We calculated the change in volume per atom, density of states near the Fermi level and substitution energy of 12 tungsten-doped crystals with PBEsol, using the unnamed plane-wave code. The results are listed below.

```
crystal   crystal structure                                                              defect  change in volume (%)  DOS within 0.4 eV of the Fermi level (states/eV per atom)  substitution energy (eV)
ZrCo2Si2             I4/mmm                                           W-doped, cell of 25 atoms                -1.807                                                        0.6                       3.2
Hf2InN             P6_3/mmc                                           W-doped, cell of 32 atoms                -1.169                                                        0.4                       2.6
VB2                  P6/mmm                                           W-doped, cell of 24 atoms                 1.825                                                        0.4                       1.8
Hf5NbC6               P-3m1                                           W-doped, cell of 48 atoms                -0.394                                                        0.2                       1.3
VIr3             Cu3Au type                                           W-doped, cell of 32 atoms                 0.663                                                        0.7                       0.7
Cu3SbSe4              I-42m                                           W-doped, cell of 32 atoms                -1.473                                                        0.3                       0.7
Ta3Au                 Pm-3n                                           W-doped, cell of 32 atoms                -0.378                                                        1.1                       0.5
VRh                  P4/mmm                                           W-doped, cell of 32 atoms                 0.659                                                        1.0                       0.4
MoN                    Amm2  W-doped, −3% biaxial strain in the (10-10) plane, cell of 32 atoms                 0.070                                                        0.5                       0.4
Ti3MoCN3               Amm2                                           W-doped, cell of 32 atoms                 0.088                                                        0.4                       0.3
ThReB4                 Cmmm                                           W-doped, cell of 24 atoms                 0.551                                                        0.3                       0.2
ScB2                 P6/mmm                                           W-doped, cell of 24 atoms                -3.031                                                        0.2                       0.0
```

Sorting the rows by substitution energy leaves the density of states near the Fermi level without any recognisable pattern. The defects carry no charge. Atoms removed or added are exchanged with the pure elements.